**Results for crystals of three elements: effective hole mass and effective electron mass**

This table holds calculated effective hole mass and effective electron mass for 13 crystals of three elements, obtained with LDA in CP2K 2026.2. Structural relaxation had been done separately, with PBEsol. The mean atomic mass needed no calculation beyond the formula.

| crystal | hole mass (mₑ) | mean atomic mass (u) | electron mass (mₑ) |
|---|---|---|---|
| FeHO2 (C2/c) | 1.239 | 22.2 | 4.59 |
| Na3V6N11 (P4bm) | 1.686 | 26.4 | 1.40 |
| YAl4N5 (I4/m) | 0.467 | 26.7 | 0.38 |
| SiGeO4 (Pmn2_1) | 1.317 | 27.5 | 0.37 |
| Al4InN5 (Immm) | 1.583 | 29.3 | 0.37 |
| ZnSiN2 (Pna2_1) | 1.165 | 30.4 | 0.39 |
| VGaO4 (Cmmm) | 1.754 | 30.8 | 0.70 |
| Ge2SiN4 (P2_1/m) | 1.310 | 32.8 | 0.38 |
| ZnCr2O4 (I4_1/amd) | 2.361 | 33.3 | 0.90 |
| SiGe5N8 (Pm) | 1.494 | 35.9 | 0.30 |
| AlInP2 (P3m1) | 0.254 | 50.9 | 0.37 |
| ZnIn2S4 (spinel) | 0.921 | 60.5 | 0.11 |
| Al2InAs3 (C222) | 0.163 | 65.6 | 0.07 |

Where the effective electron mass was larger, the mean atomic mass was usually lower. A counterexample was ZnCr2O4 compared with SiGeO4. Its effective electron mass of 0.90 mₑ exceeded the 0.37 mₑ of SiGeO4, but its mean atomic mass of 33.3 u was higher than the 27.5 u of SiGeO4. Averaged over the 4 crystals that contain oxygen, the effective electron mass was 1.64 mₑ, compared with 0.42 mₑ for the others.